The following table brings together 17 films that contain hafnium, with density of states near the Fermi level and mean nearest-neighbour distance for each, as calculated with PBE in the unnamed program.

```
crystal          crystal structure                     film  DOS within 0.2 eV of the Fermi level (states/eV per atom)  mean nearest-neighbour distance (Å)
Hf3V3Se4O8(110)                  –   7 Å, Se at the surface                                                      0.399                               2.0453
HfTi3CN3(11-20)                R3m                    7.7 Å                                                      0.397                               2.0550
HfTiMo2C4(010)                C2/m                    6.2 Å                                                      0.553                               2.0631
HfNbW2C3(11-20)                R3m                    4.7 Å                                                      0.578                               2.0813
HfVN2(001)                    Pmmn                    5.1 Å                                                      0.762                               2.1010
HfTi5N6(100)                  C2/m                   19.4 Å                                                      0.448                               2.1031
ZrHfCN(100)                 Pmn2_1                    9.7 Å                                                      0.456                               2.1865
HfTaC2(11-20)                 R-3m                    4.8 Å                                                      0.504                               2.1917
Hf3NbC4(11-20)                R-3m                    8.1 Å                                                      0.320                               2.2055
ZrHf5N6(10-10)               P-62m                   14.2 Å                                                      0.455                               2.2135
HfTa2C3(001)                  Immm                   19.2 Å                                                      0.284                               2.2286
HfN(001)                 rock salt                   15.9 Å                                                      0.328                               2.2342
Hf2InC(10-10)             P6_3/mmc                   11.5 Å                                                      0.537                               2.4534
HfSi2(110)                       –  11 Å, Hf at the surface                                                      0.383                               2.5284
HfTiSi2Ge2(110)               F222                   10.9 Å                                                      0.501                               2.6037
ZrHf2NbSi4(100)                  –  11 Å, Nb at the surface                                                      0.487                               2.6175
Hf4MnCuPt2(110)                  –   9 Å, Mn at the surface                                                      0.827                               2.6668
```

The highest density of states near the Fermi level in the table belongs to Hf4MnCuPt2(110), at 0.827 states/eV per atom, while HfTa2C3(001) sits at the other end with 0.284 states/eV per atom. Comparing the mean nearest-neighbour distance with the density of states near the Fermi level reveals no obvious pattern among these crystals. Although HfVN2(001) and HfTi5N6(100) share almost the same mean nearest-neighbour distance, namely 2.1010 Å and 2.1031 Å, they differ markedly in density of states near the Fermi level, with 0.762 states/eV per atom and 0.448 states/eV per atom.